**Table of substitution energy, change in volume per atom and distance to the site's neighbours for antimony-doped crystals that contain silicon**

The table lists the substitution energy, change in volume per atom and distance to the site's neighbours of 12 antimony-doped crystals that contain silicon, calculated with PET-OMAD-S in UPET.

| crystal | crystal structure | defect | substitution energy (eV) | change in volume (%) | mean distance to neighbours (Å) |
|---|---|---|---|---|---|
| Si4GeC3 | Cmm2 | Sb-doped, −3% biaxial strain in the (110) plane, cell of 32 atoms | 2.108 | 1.05 | 2.33 |
| Si2GeC | P3m1 | Sb-doped, cell of 36 atoms | 1.440 | 1.86 | 2.46 |
| Ni3Si | Cu3Au type | Sb-doped, cell of 32 atoms | 1.803 | 2.36 | 2.54 |
| Si3C | R3m | Sb-doped, cell of 28 atoms | 0.249 | 7.55 | 2.55 |
| Si | diamond | Sb-doped, cell of 32 atoms | 0.868 | 1.70 | 2.57 |
| Si3Sn | P-6m2 | Sb-doped, cell of 32 atoms | 0.557 | 1.92 | 2.62 |
| Si5Ge4Sn | Imm2 | Sb-doped, cell of 50 atoms | 0.679 | 1.08 | 2.63 |
| Si4GeSn3 | P-43m | Sb-doped, cell of 32 atoms | 0.528 | 1.67 | 2.63 |
| SrSi2 | CdI2 type | Sb-doped, cell of 27 atoms | 0.581 | 2.59 | 2.65 |
| SiGe7 | P3m1 | Sb-doped, cell of 48 atoms | 0.644 | 1.51 | 2.65 |
| NbReSi | P-62m | Sb-doped, cell of 27 atoms | 2.841 | 3.48 | 2.68 |
| V3Si | Pm-3n | Sb-doped, cell of 32 atoms | 1.185 | 2.01 | 2.69 |

The distance to the site's neighbours does not follow the change in volume per atom in any clear way here. A mean change in volume per atom of 1.43 % holds for the 5 crystals that contain germanium, and one of 3.09 % for the others. No crystal in the table exceeds the change in volume per atom of Sb-doped Si3C (7.55 %), and none falls below that of Sb-doped Si4GeC3 (1.05 %). Energies are for neutral defects whose atoms are exchanged with the pure elements.